For 8 crystals of space group R-3c, we calculated the minimum direct gaps with LDA, using CP2K. The results are collected in the following table. The crystal structures had been relaxed with r2SCAN before these calculations. Unlike the other columns, the mean atomic mass is simply worked out from the formula.

| crystal | mean atomic mass (u) | minimum direct gap (eV) |
|---|---|---|
| AlF3 | 21 | 7.74 |
| CaCO3 | 20 | 5.08 |
| CdCO3 | 34 | 3.58 |
| InBO3 | 35 | 3.14 |
| Ga2O3 | 37 | 2.87 |
| LaCrO3 | 48 | 1.32 |
| FeBO3 | 23 | 0.77 |
| LaCrS3 | 57 | 0.46 |

Crystals with a larger minimum direct gap mostly have a lower mean atomic mass. An exception: InBO3 has a minimum direct gap of 3.14 eV and FeBO3 one of 0.77 eV, so the minimum direct gap of InBO3 is larger. Even so, the mean atomic mass of InBO3 (35 u) is higher than that of FeBO3 (23 u). The largest minimum direct gap in the table belongs to AlF3, with 7.74 eV, and the smallest to LaCrS3, with 0.46 eV.